## A look at mean nearest-neighbour distance and density of states near the Fermi level in films with (100) faces

Here are 17 films with (100) faces, each with its mean nearest-neighbour distance and density of states near the Fermi level. The numbers come from calculations with PBE, run in the unnamed code.

```
crystal	crystal structure	film	mean nearest-neighbour distance (Å)	DOS within 0.2 eV of the Fermi level (states/eV per atom)
AlIn6(100)	C2/m	5.8 Å	3.132	0.527
Hf4CdPd(100)	C2/m	17.8 Å	2.950	1.088
ZrAl3(100)	I4/mmm	4.0 Å	2.731	0.671
LaIrGe3(100)	I4mm	6.7 Å	2.595	0.398
W3Si4Ge2(100)	C2/m	8.0 Å	2.593	0.647
LaZnNiSi(100)	Cmmm	10.4 Å	2.551	0.640
WAs2(100)	C2/m	4.0 Å	2.549	0.601
NiRu5(100)	Pmn2_1	5.4 Å	2.500	1.618
Pt6Si3GeSn2(100)	–	8 Å, Sn at the surface	2.491	0.366
Al2Cu(100)	I4/mcm	9.1 Å	2.487	0.380
FeMoAs2(100)	Pmn2_1	10.0 Å	2.421	0.725
FeNi3(100)	I4/mmm	3.5 Å	2.407	1.259
ZrNiRuSi2(100)	I-4m2	5.8 Å	2.405	0.788
IrSi(100)	Pnma	16.7 Å	2.403	0.545
CoNi2Si6(100)	I4/mmm	5.7 Å	2.318	0.542
ZrHfCN(100)	Pmn2_1	4.8 Å	2.106	0.586
VRuN(100)	I-4m2	4.0 Å	1.976	0.925
```

The mean nearest-neighbour distance spans a range from 1.976 Å for VRuN(100) to 3.132 Å for AlIn6(100). Sorting the crystals by density of states near the Fermi level does not sort them by mean nearest-neighbour distance in any recognisable way.